# Poisson's ratio, transverse speed of sound and band gap for a set of crystals of space group P3m1

Table entries give the Poisson's ratio, transverse speed of sound and band gap for 12 crystals of space group P3m1. These values come from LDA calculations carried out in SIESTA 5.4.2.

| crystal | Poisson's ratio | transverse speed of sound (km/s) | band gap (eV) |
|---|---|---|---|
| Ga2InSb3 | 0.2833 | 2.1 | 0.0 |
| MgBeO2 | 0.3427 | 4.3 | 4.7 |
| Zn2PBr | 0.3480 | 1.9 | 0.0 |
| InAlSb2 | 0.2818 | 2.3 | 0.5 |
| GaInAs2 | 0.2807 | 2.4 | 0.0 |
| CdHgSeS | 0.4131 | 1.3 | 0.0 |
| MgHg2S3 | 0.3885 | 1.6 | 0.3 |
| MgGeN2 | 0.2808 | 4.0 | 0.2 |
| Mg3Te2Se | 0.3556 | 1.9 | 1.9 |
| ZnCdHgS3 | 0.4075 | 1.6 | 0.6 |
| MgZnO2 | 0.3690 | 3.0 | 1.9 |
| Si5Sn | 0.2628 | 3.7 | 0.0 |

The Poisson's ratio ranges from 0.2628 for Si5Sn to 0.4131 for CdHgSeS. In general, the transverse speed of sound falls as the Poisson's ratio rises, though not in every case. The tendency does not hold for MgBeO2 and GaInAs2. Of the two, MgBeO2 has the higher Poisson's ratio, at 0.3427 compared with 0.2807. Its transverse speed of sound, however, is higher: 4.3 km/s compared with 2.4 km/s. MgBeO2 and Zn2PBr have nearly the same Poisson's ratio, at 0.3427 and 0.3480. Their transverse speeds of sound, however, differ clearly: 4.3 km/s and 1.9 km/s.